Here are 11 crystals that contain copper, with their density and volume per atom as calculated with PBE using VASP 6.6.1. No calculation was needed for the mean atomic mass, which the formula determines.

| crystal | structure | density (g/cm³) | volume per atom (Å³) | mean atomic mass (u) |
|---|---|---|---|---|
| CuPtIr | half-Heusler | 15.772 | 15.822 | 150 |
| BaNiCuAs2 | I-4m2 | 6.531 | 20.820 | 82 |
| CdCu2 | P6_3/mmc | 8.841 | 14.994 | 80 |
| La2Al4Cu3Ag3 | Amm2 | 6.584 | 18.914 | 75 |
| ZrCu6Mo | Pmm2 | 8.574 | 13.761 | 71 |
| ZrHfCu2Si4 | P4mm | 6.832 | 15.468 | 64 |
| Al5Cu4Pt | C2/m | 6.671 | 14.540 | 58 |
| GaInCu2O4 | Pmma | 6.065 | 12.855 | 47 |
| Al4CoNiCu2 | P4/mmm | 5.814 | 12.590 | 44 |
| Al3Cu | I4/mmm | 3.946 | 15.202 | 36 |
| V4Cu2O11 | C2/m | 4.321 | 11.458 | 30 |

BaNiCuAs2 tops the list for volume per atom with 20.820 Å³, while V4Cu2O11 comes last with 11.458 Å³. By and large, the higher the mean atomic mass, the larger the volume per atom. ZrCu6Mo and Al3Cu go against this tendency. ZrCu6Mo has the higher mean atomic mass (71 u against 36 u), yet its volume per atom is smaller than that of Al3Cu: 13.761 Å³ compared with 15.202 Å³.